Calculated mean nearest-neighbour distance, effective hole mass, minimum direct gap and effective electron mass of crystals that contain indium

This page collects mean nearest-neighbour distance, effective hole mass, minimum direct gap and effective electron mass for 13 crystals that contain indium. All values come from LDA calculations in SIESTA 5.4.2.

```
crystal      structure  mean nearest-neighbour distance (Å)  hole mass (mₑ)  minimum direct gap (eV)  electron mass (mₑ)
AlIn3N4           P3m1                                2.043            0.20                     0.42                0.07
AlGaIn3N5          R3m                                1.997            0.21                     0.44                0.08
LiInS2            P3m1                                2.377            0.74                     0.61                0.16
GaInN2              Cm                                1.989            0.23                     0.61                0.09
Ga2InN3           P3m1                                1.959            0.28                     0.64                0.10
Sc4InN5           Immm                                2.202            0.42                     0.66                0.28
Al2InB3N6         P3m1                                1.665            1.13                     0.84                1.15
AlGaIn2N4           Pm                                1.954            0.35                     0.85                0.13
Al3In2As3P2        R3m                                2.447            0.23                     1.00                0.35
In2O3             R-3c                                2.123            2.94                     1.18                0.15
RbInS2           I-42d                                2.648            0.66                     1.78                0.29
Ba3In2O5F2      I4/mmm                                2.314            0.77                     2.71                0.33
Al2GaInO6        P-3m1                                1.900            1.40                     2.93                0.30
```

The table shows a tendency for minimum direct gap and effective electron mass to rise together. The tendency does not hold for RbInS2 and Al2InB3N6. With 1.78 eV against 0.84 eV, RbInS2 has the larger minimum direct gap, yet its effective electron mass (0.29 mₑ) is smaller than that of Al2InB3N6 (1.15 mₑ). AlGaIn2N4 and LiInS2 likewise go against it. With 0.85 eV, AlGaIn2N4 has a larger minimum direct gap than LiInS2 with 0.61 eV, yet the effective electron mass of AlGaIn2N4 (0.13 mₑ) is smaller than that of LiInS2 (0.16 mₑ). Al2InB3N6 shows the largest effective electron mass in the table, at 1.15 mₑ, while AlIn3N4 has the smallest, at 0.07 mₑ.